For this table we calculated the elastic constant C13, minimum optical phonon frequency and elastic constant C12 of 9 crystals of space group P4/mmm that contain iodine, using PET-OMat-S as implemented in UPET.

| crystal | C13 (GPa) | min. optical phonon at Γ (cm⁻¹) | C12 (GPa) |
|---|---|---|---|
| Na2CaIN | 14.94 | 62 | 15.4 |
| NaLaSbI | 12.82 | 36 | 37.6 |
| SrLi4Se2I2 | 13.72 | 24 | 14.8 |
| Rb2InAuI6 | 12.34 | 11 | 11.8 |
| Na4SrSe2I2 | 12.60 | -26 | 15.2 |
| NaLaAsI | 11.51 | -28 | 42.3 |
| K4SrSe2I2 | 8.00 | -60 | 13.3 |
| NaLaPI | 9.39 | -71 | 41.9 |
| Cs2GePbI6 | 6.75 | -118 | 6.4 |

Crystals with a higher elastic constant C13 tend to have a higher minimum optical phonon frequency as well, though not in every case. The trend does not hold for SrLi4Se2I2 and NaLaSbI. SrLi4Se2I2 has a higher elastic constant C13 than NaLaSbI (13.72 GPa and 12.82 GPa). Its minimum optical phonon frequency of 24 cm⁻¹ is still lower than the 36 cm⁻¹ of NaLaSbI. At the upper end of the minimum optical phonon frequency range is Na2CaIN, with 62 cm⁻¹. At the lower end is Cs2GePbI6, with -118 cm⁻¹. The minimum optical phonon frequency increases step by step through NaLaPI -71 cm⁻¹, NaLaAsI -28 cm⁻¹, NaLaSbI 36 cm⁻¹, a series in which only one element changes, down a single group. Negative values in this phonon table are how the workflow reports imaginary frequencies. If one appears, the structure is not stable in the form given here.